Calculated maximum gap near the Fermi level and maximum atomic spin moment of point defects in crystals that contain oxygen

Calculations with mBJ in VASP provided the maximum gap near the Fermi level and maximum atomic spin moment of 12 point defects in crystals that contain oxygen, which are summarized in the table below. Structural relaxation had been done separately, with r2SCAN, prior to the calculations reported here.

| crystal | crystal structure | defect | max. gap near the Fermi level (eV) | max. spin moment of an atom (μB) |
|---|---|---|---|---|
| HfTiO4 | P2_12_12 | Nb-doped, cell of 24 atoms | 3.2 | 0.55 |
| AlGa3O6 | R3 | 16.7% Ge | 3.3 | 0.47 |
| CsClO3 | P2_1/m | 25% Se | 4.9 | 0.24 |
| MgO2 | Pa-3 | Lu-doped, cell of 48 atoms | 4.8 | 0.10 |
| LuAl3O6 | R3 | Hg-doped, cell of 40 atoms | 4.7 | 0.17 |
| HfO2 | Pca2_1 | Mg-doped, cell of 24 atoms | 3.1 | 0.76 |
| Ba2HfTiO6 | Fm-3m | Fe-doped, cell of 40 atoms | 0.9 | 3.62 |
| RbMgBO3 | P6_3/mmc | Mg vacancy, cell of 35 atoms | 6.5 | 0.17 |
| Na3ClO | Pm-3m | Se-doped, cell of 40 atoms | 4.7 | 0.12 |
| HfSnO4 | Pmn2_1 | 6.25% N | 3.8 | 0.59 |
| Al2O3 | R3m | Cd-doped, cell of 35 atoms | 4.8 | 0.41 |
| SiO2 | rutile | 12.5% Na | 4.2 | 0.48 |

The largest maximum atomic spin moment in the table belongs to Fe-doped Ba2HfTiO6, at 3.62 μB, and the smallest to Lu-doped MgO2, at 0.10 μB. When the crystals are compared pairwise, the one with the larger maximum atomic spin moment mostly has the smaller maximum gap near the Fermi level.

An exception is found in CsClO3 with 25% Se and Se-doped Na3ClO. The maximum atomic spin moment is 0.24 μB for CsClO3 with 25% Se and 0.12 μB for Se-doped Na3ClO, so CsClO3 with 25% Se has the larger maximum atomic spin moment, while its maximum gap near the Fermi level, 4.9 eV, is larger than that of Se-doped Na3ClO, 4.7 eV. The comparison of the Mg vacancy in RbMgBO3 with Lu-doped MgO2 also runs against the tendency. Although the maximum atomic spin moment of the Mg vacancy in RbMgBO3 is larger (0.17 μB against 0.10 μB), its maximum gap near the Fermi level of 6.5 eV is larger than the 4.8 eV found for Lu-doped MgO2. The 4 crystals that contain hafnium have a mean maximum atomic spin moment of 1.38 μB, the others one of 0.27 μB.